Using VASP with PBE, we calculated the net spin moments per atom of 9 crystals that contain niobium. The results are tabulated here. Mean atomic mass is derived from composition, not from the calculations.

| crystal | net moment per atom (μB) | mean atomic mass (u) |
|---|---|---|
| NbFePb2O6 (P4/mmm) | 0.409 | 66 |
| Nb5CrSn5 (Immm) | 0.235 | 101 |
| TiNbN2 (P-6m2) | 0.185 | 42 |
| Nb9Fe2Os4 (Cmm2) | 0.115 | 114 |
| Nb4Fe4Si7 (I4/mmm) | 0.057 | 53 |
| ZrNb2Co2Pd7 (Pmmn) | 0.038 | 95 |
| Nb2VRu5B2 (P4/mbm) | 0.000 | 76 |
| NbCoPtSi3 (Pmc2_1) | 0.000 | 72 |
| NbAlNi (Amm2) | 0.000 | 60 |

The tabulated values show no consistent link between net spin moment per atom and mean atomic mass.